The numbers in this table are calculated, not measured: band gap, mean nearest-neighbour distance and effective hole mass for 9 crystals that contain phosphorus, from r2SCAN runs in VASP. The column for mean atomic mass is just taken from the formula, no calculation involved.

| crystal | structure | mean atomic mass (u) | band gap (eV) | mean nearest-neighbour distance (Å) | hole mass (mₑ) |
|---|---|---|---|---|---|
| ScCdPS | R3m | 55.1 | 2.291 | 2.503 | 1.8 |
| BP | wurtzite | 20.9 | 1.205 | 1.957 | 0.3 |
| AlB3P4 | Cm | 22.9 | 0.730 | 2.013 | 0.3 |
| Al4AsP2N | R3m | 32.4 | 0.327 | 2.205 | 0.3 |
| Al3Ga3As2P4 | Pmm2 | 47.0 | 1.652 | 2.385 | 0.3 |
| AlGa3P4 | Pmm2 | 45.0 | 1.893 | 2.361 | 0.3 |
| CaMg2PN | P4/mmm | 26.7 | 0.641 | 2.319 | 0.2 |
| Ga8As5P3 | P2 | 64.1 | 1.436 | 2.397 | 0.2 |
| Ga3As2P | Cc | 65.0 | 1.393 | 2.393 | 0.2 |

The band gap runs from 0.327 eV for Al4AsP2N up to 2.291 eV for ScCdPS. Roughly speaking, mean nearest-neighbour distance follows band gap: a larger band gap mostly goes with a larger mean nearest-neighbour distance. Compare BP with Al4AsP2N: band gap is 1.205 eV and 0.327 eV, mean nearest-neighbour distance is 1.957 Å and 2.205 Å. So BP has the larger band gap but the smaller mean nearest-neighbour distance.